## Table of minimum optical phonon frequency, maximum zone-centre phonon frequency without LO shift, volume per atom and density for crystals that contain indium

The table lists the minimum optical phonon frequency, maximum zone-centre phonon frequency without LO shift, volume per atom and density of 11 crystals that contain indium, all calculated with PET-OMAD-S in UPET.

```
crystal	structure	min. optical phonon at Γ (cm⁻¹)	max. phonon at Γ, no LO shift (cm⁻¹)	volume per atom (Å³)	density (g/cm³)
LiIn2AgS4	I-4	56.13	359.3	23.13	4.24
InNi3N	Pm-3m	126.47	532.4	11.15	9.08
HfIn3N4	Pm-3m	89.88	476.4	12.49	9.62
InCu3O2	R-3m	76.57	598.4	15.29	6.11
YAlInSb3	I4mm	-45.65	195.7	26.84	6.14
InBi	Pmmn	18.93	119.5	28.92	9.30
Al2GaInSb4	Pm	37.57	315.3	30.25	4.98
InCdSbS	R3m	39.38	271.7	29.72	5.32
GaIn2Sb3	Imm2	43.70	201.1	32.46	5.67
ScGaInN3	P2_1/m	109.30	628.0	11.06	6.79
ScInO3	R3c	137.61	614.6	12.17	5.67
```

The volume per atom and the maximum zone-centre phonon frequency without LO shift mostly move in opposite directions in this table. The tendency fails for Al2GaInSb4 against YAlInSb3: the volume per atom of Al2GaInSb4 is larger (30.25 Å³ versus 26.84 Å³), and still its maximum zone-centre phonon frequency without LO shift is higher (315.3 cm⁻¹ versus 195.7 cm⁻¹). Of all entries, GaIn2Sb3 shows the largest volume per atom (32.46 Å³), while ScGaInN3 shows the smallest volume per atom (11.06 Å³). We write imaginary phonon frequencies here with a minus sign. Any such entry indicates that this form of the structure is unstable. These calculations do not show which of the crystals can actually be made, and some are known only on paper.